**Calculated maximum shift of a host atom and maximum gap near the Fermi level of point defects in crystals that contain bismuth**

For 11 point defects in crystals that contain bismuth, the maximum shift of a host atom and maximum gap near the Fermi level have been calculated with PBE+D3(BJ), using the unnamed code. The results are collected in the table below.

\begin{tabular}{lrrrr}
\hline
crystal & crystal structure & defect & max. shift of a host atom (Å) & max. gap near the Fermi level (eV) \\
\hline
Bi2SeO5 & Aem2 & O interstitial, cell of 33 atoms & 0.50 & 2.9 \\
Bi2SO5 & Aem2 & O interstitial, cell of 33 atoms & 0.45 & 2.0 \\
BiSbS3 & P2\_1/m & Li interstitial, cell of 31 atoms & 0.26 & 0.4 \\
BiSb3Te3S3 & R3m & S interstitial, cell of 31 atoms & 0.90 & 0.4 \\
BiSb3Te4S2 & R3m & S-on-Te antisite (site 3 of 4), cell of 30 atoms & 0.19 & 0.4 \\
BiSbTe2Se & P1 & Se vacancy (next to 2 Bi and 1 Sb), cell of 29 atoms & 0.39 & 0.3 \\
Bi2Te3 & R-3m & Bi-on-Te antisite (6-fold site), cell of 35 atoms & 0.05 & 0.3 \\
BiSb3Te3Se3 & Pm & Se-on-Te antisite (next to 2 Bi and 1 Sb), cell of 40 atoms & 0.04 & 0.3 \\
Bi4Te3S3 & P2/m & Bi interstitial, cell of 31 atoms & 0.51 & 0.2 \\
Bi4Te2Se & R-3m & Bi-on-Te antisite, cell of 28 atoms & 0.11 & 0.2 \\
Bi3SbTe6 & R3m & Te interstitial, cell of 31 atoms & 1.16 & 0.2 \\
\hline
\end{tabular}

The largest maximum shift of a host atom in the table belongs to the Te interstitial in Bi3SbTe6 (1.16 Å), the smallest to the Se-on-Te antisite in BiSb3Te3Se3 (0.04 Å). The data do not show any evident connection between the maximum shift of a host atom and the maximum gap near the Fermi level.